The table below lists the mean nearest-neighbour distance, density, minimum direct gap and formation energy of 8 crystals of three elements, as calculated with PBE in CP2K 2026.2.

```
crystal   structure  mean nearest-neighbour distance (Å)  density (g/cm³)  minimum direct gap (eV)  formation energy (eV/atom)
HfSiO4         Ima2                                1.725             2.96                    4.799                      -2.997
LiAgCl2      Pmn2_1                                2.445             3.17                    2.323                      -1.194
KNbO3           R-3                                2.073             3.77                    3.994                      -2.511
ZrSi2Ge3       P3m1                                2.470             4.16                    0.382                       0.186
AlGa2As3       P3m1                                2.489             4.55                    0.458                      -0.394
TiGeO4       Pmn2_1                                1.924             4.96                    1.478                      -2.253
Sc3In2N5       Immm                                2.269             5.91                    1.129                      -1.034
HfZnO3          R3c                                2.007             8.22                    3.433                      -2.675
```

On the whole, where the mean nearest-neighbour distance was larger, the formation energy was higher too. This tendency did not hold for LiAgCl2 and Sc3In2N5. Although LiAgCl2 had the larger mean nearest-neighbour distance (2.445 Å against 2.269 Å), its formation energy of -1.194 eV/atom was lower than the -1.034 eV/atom of Sc3In2N5.